Outward shift of the neighbours, defect formation energy and maximum shift of a host atom, calculated for zirconium vacancies

The table gives outward shift of the neighbours, defect formation energy and maximum shift of a host atom for 14 zirconium vacancies, calculated with PBE in VASP.

\begin{tabular}{lrrrrr}
\hline
crystal & crystal structure & defect & mean outward shift of neighbours (Å) & defect formation energy (eV) & max. shift of a host atom (Å) \\
\hline
ZrTiH2 & Pmmm & Zr vacancy, cell of 31 atoms & -0.188 & 2.278 & 0.287 \\
Zr10Al6O & P-31m & Zr vacancy (site 3 of 3), cell of 33 atoms & -0.139 & 2.131 & 0.225 \\
ZrTa2Si6 & C222 & Zr vacancy, cell of 35 atoms & -0.108 & 3.917 & 0.165 \\
ZrAs & rock salt & Zr vacancy, cell of 31 atoms & -0.099 & 1.561 & 0.099 \\
ZrSi & Cmcm & Zr vacancy, cell of 27 atoms & -0.060 & 3.833 & 0.097 \\
ZrPtSi & Pnma & Zr vacancy, cell of 23 atoms & -0.031 & 3.768 & 0.125 \\
ZrW2 & cubic Laves & Zr vacancy, cell of 23 atoms & -0.007 & 5.821 & 0.021 \\
ZrTiC2 & R-3m & Zr vacancy, cell of 27 atoms & 0.074 & 8.546 & 0.077 \\
Zr4HfN5 & R-3m & Zr vacancy (site 1 of 2), cell of 29 atoms & 0.089 & 3.038 & 0.099 \\
BaZrO3 & I4/mcm & Zr vacancy, cell of 29 atoms & 0.097 & 16.080 & 0.144 \\
ZrHfO4 & P-4m2 & Zr vacancy, cell of 23 atoms & 0.104 & 15.928 & 0.195 \\
Ba2ZrTiO6 & Fm-3m & Zr vacancy, cell of 39 atoms & 0.128 & 14.801 & 0.136 \\
Zr3HfO8 & I-42m & Zr vacancy (site 1 of 2), cell of 23 atoms & 0.201 & 16.027 & 0.254 \\
Zr2HfTiO8 & P-42m & Zr vacancy, cell of 23 atoms & 0.216 & 16.315 & 0.278 \\
\hline
\end{tabular}

Of all entries, the Zr vacancy in Zr2HfTiO8 has the highest defect formation energy (16.315 eV) and the Zr vacancy in ZrAs the lowest (1.561 eV). A larger outward shift of the neighbours tends to go with a higher defect formation energy, though not without exceptions. An exception is the Zr vacancy in Zr4HfN5. Its outward shift of the neighbours, 0.089 Å, is larger than that of the Zr vacancy in ZrTa2Si6, -0.108 Å, but its defect formation energy, 3.038 eV, is lower than the 3.917 eV of the Zr vacancy in ZrTa2Si6. For the 6 crystals that contain oxygen, the defect formation energy averages 13.547 eV. The remaining crystals average 4.095 eV.